# Crystals that contain nickel: calculated density, formation energy and mean nearest-neighbour distance

In this example we consider 6 crystals that contain nickel. For each of them the density, formation energy and mean nearest-neighbour distance were calculated at the PET-OMat-S level using UPET, and the results are collected in the following table.

```
crystal,density (g/cm³),formation energy (eV/atom),mean nearest-neighbour distance (Å)
Co5Ni4Pd (P3m1),9.29,0.04,2.47
Mn6FeNi (Pm-3),8.50,0.01,2.28
MnCoNi5Pd (Pmm2),9.18,-0.02,2.51
AlGaNi4Re2 (C2/m),11.58,-0.02,2.56
Ni7Pt (C2/m),10.96,-0.03,2.50
Co2NiSi3 (P-3m1),6.65,-0.37,2.40
```

If we compare density and formation energy, no consistent pattern emerges in this set. Among these crystals, the formation energy is highest for Co5Ni4Pd and lowest for Co2NiSi3, with values of 0.04 eV/atom and -0.37 eV/atom respectively.